### Minimum direct gaps of crystals of space group Pmm2 that contain oxygen

The values of minimum direct gaps shown here for 13 crystals of space group Pmm2 that contain oxygen were obtained from calculations with PBEsol+U, run in SIESTA. Before these calculations, all structures were relaxed with PBE. The mean atomic mass in the table comes from the formula of each crystal rather than from the calculations.

```
crystal,minimum direct gap (eV),mean atomic mass (u)
ZrHf2SnO8,2.256,57.91
SrZr2PbO6,3.252,57.33
ZrHf2TiO8,2.753,52.01
SrSn2PbO6,1.389,62.82
BaSrTi2O6,2.683,41.67
KScHf2O6,3.823,53.70
SrCaTi2O6,2.790,31.94
KScZr2O6,3.844,36.25
Ba2SrZr3O9,3.339,52.00
SrHf2PbO6,3.257,74.78
SrTi2PbO6,3.132,48.65
KScTi2O6,3.503,27.58
KScSn2O6,1.346,41.75
```

No clear connection between minimum direct gap and mean atomic mass can be seen among these crystals. Although the minimum direct gap of ZrHf2TiO8 (2.753 eV) is close to that of SrCaTi2O6 (2.790 eV), the two differ noticeably in mean atomic mass, with 52.01 u against 31.94 u. Of all the entries, KScZr2O6 reaches the largest minimum direct gap and KScSn2O6 the smallest, with 3.844 eV and 1.346 eV respectively. In the series SrTi2PbO6 3.132 eV, SrZr2PbO6 3.252 eV, SrHf2PbO6 3.257 eV, only one element changes, moving down a group of the periodic table, and the minimum direct gap rises at each step.